The minimum direct gaps given here for 12 crystals that contain sulfur were obtained by calculation, using HSE06@PBE as implemented in GPAW. Before these calculations, all structures were relaxed with a different method, LDA. The mean atomic mass in the table is not a result of the calculations. It follows directly from the chemical formula.

\begin{tabular}{lrr}
\hline
crystal & minimum direct gap (eV) & mean atomic mass (u) \\
\hline
Na5LiS6 (Amm2) & 2.821 & 26 \\
CdHgS2 (P-4m2) & 1.256 & 94 \\
ZrSnS4 (Imma) & 1.163 & 56 \\
Na2SO4 (Fddd) & 7.422 & 20 \\
AlGa2InS6 (R3) & 2.318 & 47 \\
Mg3ZnS4 (P3m1) & 4.003 & 33 \\
SnS2 (I-42d) & 2.580 & 61 \\
PbSnS2 (P2\_1/c) & 1.398 & 98 \\
NaAg2PS4 (I-42m) & 3.248 & 50 \\
Au4S3O3 (C2) & 1.496 & 93 \\
NaBiS2 (I4\_1/amd) & 1.232 & 74 \\
Cs2Hg2Sb2SeS5 (Cm) & 2.099 & 96 \\
\hline
\end{tabular}

The largest minimum direct gap in the table belongs to Na2SO4, at 7.422 eV. The smallest belongs to ZrSnS4, at 1.163 eV. Looking at the minimum direct gap and the mean atomic mass side by side, one tends to fall as the other rises. Cs2Hg2Sb2SeS5 and ZrSnS4 go against this tendency. The minimum direct gap of Cs2Hg2Sb2SeS5 (2.099 eV) is larger than that of ZrSnS4 (1.163 eV), yet its mean atomic mass (96 u) is higher than the mean atomic mass of ZrSnS4 (56 u). If the table is split into the 4 crystals that contain sodium and the rest, the mean minimum direct gap is 3.681 eV for the first group and 2.039 eV for the second.